Table of maximum shift of a host atom and defect formation energy for point defects in crystals that contain silicon

For 9 point defects in crystals that contain silicon, the table gives the maximum shift of a host atom and defect formation energy as calculated with PBE in CP2K 2026.2.

```
crystal,crystal structure,defect,max. shift of a host atom (Å),defect formation energy (eV)
SiGeSn2O8,Cmm2,"O vacancy (site 4 of 4), cell of 23 atoms",0.61,3.467
ZrPtSi,Pnma,"Si vacancy, cell of 23 atoms",0.14,2.972
Si3Ge,P3m1,"Ge vacancy, −1.5% biaxial strain in the (0001) plane, cell of 35 atoms",0.43,3.119
Si5Ge,I-4m2,"Si-on-Ge antisite, cell of 30 atoms",0.05,-0.001
NiPtSi,half-Heusler,"Ni vacancy, cell of 23 atoms",0.04,1.100
SiGeO4,Pc,"O vacancy (site 1 of 4), cell of 23 atoms",0.95,2.648
FeSiAs,half-Heusler,"As-on-Si antisite, cell of 24 atoms",0.05,0.231
SiGe5,Cm,"Si-on-Ge antisite (site 3 of 5), +1.5% biaxial strain in the (11-20) plane, cell of 24 atoms",0.05,-0.072
CoNiSi4,Pmmn,"Co-on-Ni antisite, cell of 24 atoms",0.02,-0.053
```

A larger maximum shift of a host atom mostly goes with a higher defect formation energy in this table. Compare the Si-on-Ge antisite in Si5Ge with the Ni vacancy in NiPtSi. The maximum shift of a host atom of the Si-on-Ge antisite in Si5Ge is larger (0.05 Å against 0.04 Å), while its defect formation energy is lower (−0.001 eV against 1.100 eV). Another case to look at is the O vacancy in SiGeO4 compared with the Ge vacancy in Si3Ge. Although the O vacancy in SiGeO4 has the larger maximum shift of a host atom of the two, at 0.95 Å against 0.43 Å, its defect formation energy is lower: 2.648 eV for the O vacancy in SiGeO4, 3.119 eV for the Ge vacancy in Si3Ge. Of all the crystals listed, the O vacancy in SiGeSn2O8 has the highest defect formation energy (3.467 eV) and the Si-on-Ge antisite in SiGe5 the lowest (−0.072 eV).

All defects here are neutral. Their energies refer to atoms exchanged with the pure elements.